For 8 crystals that contain molybdenum, the formation energy and volume per atom below were calculated with PBE in CP2K 2026.2.

```
crystal           formation energy (eV/atom)  volume per atom (Å³)
TiMoSnTe6 (Cm)                        -0.290                 29.79
LuVMo2 (P2/m)                          0.283                 17.48
WMo4 (R-3m)                            0.387                 16.40
TaW2Mo2 (Cm)                          -0.094                 16.32
Ti2RuMo (P2/m)                        -0.272                 15.40
Ti2WMoSi4 (Pmm2)                      -0.310                 14.75
WMoSO9 (P2/m)                         -1.274                 13.40
Hf3MoN4 (Cmmm)                        -1.525                 11.21
```

Where the volume per atom is larger, the formation energy tends to be higher as well. The tendency does not hold for TiMoSnTe6 against WMo4. With a volume per atom of 29.79 Å³ against 16.40 Å³, TiMoSnTe6 still has a formation energy of -0.290 eV/atom, which is lower than the 0.387 eV/atom of WMo4. The formation energy ranges from -1.525 eV/atom for Hf3MoN4 to 0.387 eV/atom for WMo4.

These results say nothing about whether each crystal can be made. Some exist only on paper.